Calculated change in volume per atom and distance to the site's neighbours for arsenic-doped crystals

Listed below are 7 arsenic-doped crystals with their change in volume per atom and distance to the site's neighbours, all calculated in SevenNet with SevenNet-0.

| crystal | crystal structure | defect | change in volume (%) | mean distance to neighbours (Å) |
|---|---|---|---|---|
| Si6GeSn | P-42m | As-doped, cell of 32 atoms | 0.00 | 2.432 |
| CsLaS2 | R-3m | As-doped, cell of 28 atoms | 1.23 | 3.057 |
| MgPt5P | P4/mmm | As-doped, cell of 28 atoms | 1.30 | 2.519 |
| Zn3SeS2 | P3m1 | As-doped, cell of 24 atoms | 1.35 | 2.414 |
| Si2Sn | F222 | As-doped, +1.6% biaxial strain in the (110) plane, cell of 30 atoms | 0.41 | 2.462 |
| Co3Ge2 | P-6m2 | As-doped, cell of 30 atoms | 1.16 | 2.448 |
| GeSn4 | C2/m | As-doped, cell of 30 atoms | -0.71 | 2.754 |

Sorting the table by distance to the site's neighbours leaves the change in volume per atom without a clear pattern. The distance to the site's neighbours hardly separates As-doped Si6GeSn from As-doped Co3Ge2 (2.432 Å against 2.448 Å), while the change in volume per atom does (0.00 % against 1.16 %). At 1.35 %, the change in volume per atom of As-doped Zn3SeS2 is the largest in the table. That of As-doped GeSn4, at -0.71 %, is the smallest. For the 3 crystals that contain tin, the mean change in volume per atom comes to -0.10 %. For the others it comes to 1.26 %.